Calculated effective hole masses for crystals that contain chlorine

Below are the calculated effective hole masses of 8 crystals that contain chlorine. The calculations used PBE as implemented in FLEUR. Before these calculations, all structures were relaxed with PBEsol. The mean atomic mass in the table comes from the formula of each crystal rather than from the calculations.

| crystal | hole mass (mₑ) | mean atomic mass (u) |
|---|---|---|
| KNaHCl (I-4m2) | 4.84 | 25 |
| CsMgCl3 (R-3m) | 1.69 | 53 |
| KCl (rock salt) | 1.64 | 37 |
| Li2AgCl3 (Immm) | 1.35 | 38 |
| LiAgCl2 (R-3m) | 0.99 | 46 |
| CsSr2AsCl2 (P-6m2) | 0.76 | 76 |
| TlCl (CsCl type) | 0.37 | 120 |
| Tl2BrCl (P4/mmm) | 0.36 | 131 |

As a rule, though not without exceptions, the effective hole mass is smaller for crystals whose mean atomic mass is higher. The comparison of CsMgCl3 with Li2AgCl3 runs against the tendency: the mean atomic mass of CsMgCl3 is higher (53 u against 38 u), whereas its effective hole mass is larger (1.69 mₑ against 1.35 mₑ). Among these crystals, KNaHCl has the largest effective hole mass, 4.84 mₑ, and Tl2BrCl has the smallest, 0.36 mₑ.